**Distance to the site's neighbours and density of states near the Fermi level: calculated values for platinum-doped crystals**

For 8 platinum-doped crystals, the distance to the site's neighbours and density of states near the Fermi level were calculated with PBE in the unnamed code. The results are listed in the table below.

```
crystal,crystal structure,defect,mean distance to neighbours (Å),DOS within 0.4 eV of the Fermi level (states/eV per atom)
In3Ag5,P-3m1,"Pt-doped, cell of 32 atoms",2.97,0.33
Os,hcp,"Pt-doped, cell of 36 atoms",2.75,0.61
Ru,fcc,"Pt-doped, cell of 27 atoms",2.73,1.07
Fe2Ni,I4/mmm,"Pt-doped, −2% biaxial strain in the (001) plane, cell of 27 atoms",2.57,0.86
LuCu5,F-43m,"Pt-doped, cell of 24 atoms",2.56,0.47
CoSi2,fluorite,"Pt-doped, cell of 24 atoms",2.48,0.32
Co2NiSi6,I4/mmm,"Pt-doped, cell of 36 atoms",2.47,0.25
LaCu2Si2,I4/mmm,"Pt-doped, cell of 25 atoms",2.46,0.31
```

Pt-doped Ru has the highest density of states near the Fermi level in the table (1.07 states/eV per atom). The lowest density of states near the Fermi level is found for Pt-doped Co2NiSi6 (0.25 states/eV per atom). As a rule, a higher density of states near the Fermi level goes with a larger distance to the site's neighbours, though not in every case. Pt-doped Fe2Ni and Pt-doped In3Ag5 run against this tendency. Although the density of states near the Fermi level of Pt-doped Fe2Ni is higher, 0.86 states/eV per atom as against 0.33 states/eV per atom, its distance to the site's neighbours (2.57 Å) is smaller than that of Pt-doped In3Ag5 (2.97 Å).